## Computed mean nearest-neighbour distance and band gap for a set of crystals that contain oxygen

For 12 crystals that contain oxygen, the mean nearest-neighbour distance and band gap are given in the following table. The values were obtained from calculations with vdW-DF-C09 in SIESTA. No calculation is needed for the mean atomic mass, since it follows from the formula of each crystal.

| crystal | structure | mean nearest-neighbour distance (Å) | band gap (eV) | mean atomic mass (u) |
|---|---|---|---|---|
| CaCdC2O6 | R-3 | 1.51 | 3.59 | 27.25 |
| RuO4 | C2/c | 1.71 | 2.10 | 33.01 |
| Mg2SiO4 | spinel | 1.80 | 4.76 | 20.10 |
| WO3 | Cmcm | 1.82 | 1.09 | 57.96 |
| LaTaO4 | P2/c | 2.01 | 3.82 | 63.98 |
| TiO2 | fluorite | 2.07 | 1.15 | 26.62 |
| ZrHfSO3 | Pmm2 | 2.10 | 1.38 | 58.30 |
| GeSnO2 | P4mm | 2.15 | 0.55 | 55.83 |
| Y2GaInO6 | P-3m1 | 2.18 | 1.09 | 45.83 |
| GeSnO2 | P4/nmm | 2.18 | 0.67 | 55.83 |
| Cd3Sn5O8 | Fmm2 | 2.21 | 0.00 | 66.17 |
| Hg2O | Pn-3m | 2.21 | 0.00 | 139.06 |

Mg2SiO4 and WO3 have nearly the same mean nearest-neighbour distance, 1.80 Å and 1.82 Å, but clearly different values of band gap: 4.76 eV for Mg2SiO4 and 1.09 eV for WO3. It can be seen that mean nearest-neighbour distance and band gap mostly run in opposite directions: the crystals with a larger mean nearest-neighbour distance usually have a smaller band gap. Not all crystals follow the trend, as ZrHfSO3 and WO3 show. The mean nearest-neighbour distance is larger for ZrHfSO3 (2.10 Å versus 1.82 Å), but the band gap of ZrHfSO3, 1.38 eV, is larger than that of WO3, 1.09 eV. A second case of this kind is given by Mg2SiO4 and CaCdC2O6. The mean nearest-neighbour distance is 1.80 Å for Mg2SiO4 and 1.51 Å for CaCdC2O6, so it is larger for Mg2SiO4. The band gap, however, is 4.76 eV for Mg2SiO4 and 3.59 eV for CaCdC2O6, which means that it is larger for Mg2SiO4.